The table lists the band gap and mean nearest-neighbour distance of 11 sheets that contain bromine, calculated with PBE+D3(BJ) in Quantum ESPRESSO.

```
crystal,form,band gap (eV),mean nearest-neighbour distance (Å)
LaBr2,single layer,0.00,3.0420
MgIBr,3 layers,3.30,2.7733
LiInI2Br2,single layer,1.71,2.7688
In2PBr,single layer,0.30,2.6681
Cd2AsBr,single layer,0.00,2.6457
Ca2CuBr2O2,2 layers,0.00,2.3863
HgPBr,5 layers,0.00,2.3861
Sn2BrN,2 layers,0.39,2.3857
Zn2PBr,"turned 180°, Br over P",0.18,2.3635
In2BrClO2,single layer,2.38,2.3040
LiBrO4,single layer,3.20,1.7191
```

No consistent trend connects the band gap with the mean nearest-neighbour distance in this table. LaBr2 shows the largest mean nearest-neighbour distance, 3.0420 Å. At the other end, LiBrO4 has the smallest mean nearest-neighbour distance, 1.7191 Å.